Calculations with r2SCAN, performed in the unnamed plane-wave code, provide the change in volume per atom, distance to the site's neighbours and density of states near the Fermi level of the 16 point defects in crystals that contain germanium tabulated below.

```
crystal,crystal structure,defect,change in volume (%),mean distance to neighbours (Å),DOS within 0.4 eV of the Fermi level (states/eV per atom)
YGe3,Cmcm,"Lu-doped, cell of 32 atoms",-0.6,3.009,0.31
Sc5Ta5Ge6,Pm,8.33% Bi,2.3,3.001,0.55
ScZrGa2Ge2,Amm2,"Mn-doped, cell of 36 atoms",-0.8,2.912,0.41
HfTiSi2Ge2,F222,"Ta-doped, cell of 36 atoms",0.0,2.801,0.30
Ge5Sn2Pb3,R3m,25% Bi,2.9,2.797,0.17
Hf3Ge2,P4/mbm,"V-doped, cell of 30 atoms",-1.4,2.714,0.57
Ge3Sn5,P-43m,"Al-doped, cell of 32 atoms",0.2,2.676,0.10
Si3GeC2,Cmc2_1,"Bi-doped, cell of 24 atoms",1.3,2.671,0.12
Ti2Si3Ge,C2,"Cu-doped, cell of 36 atoms",-0.1,2.642,0.41
ThNi2Ge2,I4/mmm,"25% Sb, +0.75% biaxial strain in the (001) plane",3.1,2.583,0.49
Cu2GeS3,Imm2,"Cl-doped, cell of 30 atoms",2.0,2.555,0.21
ZrCo6Ge6,P6/mmm,"Pb-doped, cell of 39 atoms",2.2,2.555,0.60
Ni3PtSi2Ge2,Amm2,25% Sb,4.1,2.519,0.35
Si2GeC,P3m1,"Sb-doped, cell of 36 atoms",1.9,2.459,0.19
GePb3C2,P3m1,5.56% B,-0.1,2.373,0.19
SiGeSn,P3m1,12.5% B,-3.5,2.203,0.13
```

- The density of states near the Fermi level ranges from 0.10 states/eV per atom for Al-doped Ge3Sn5 to 0.60 states/eV per atom for Pb-doped ZrCo6Ge6.
- Within this set, the distance to the site's neighbours shows no evident dependence on the density of states near the Fermi level.
- Separating out the 3 crystals that contain tin gives a mean density of states near the Fermi level of 0.13 states/eV per atom for this subset and 0.36 states/eV per atom for the others.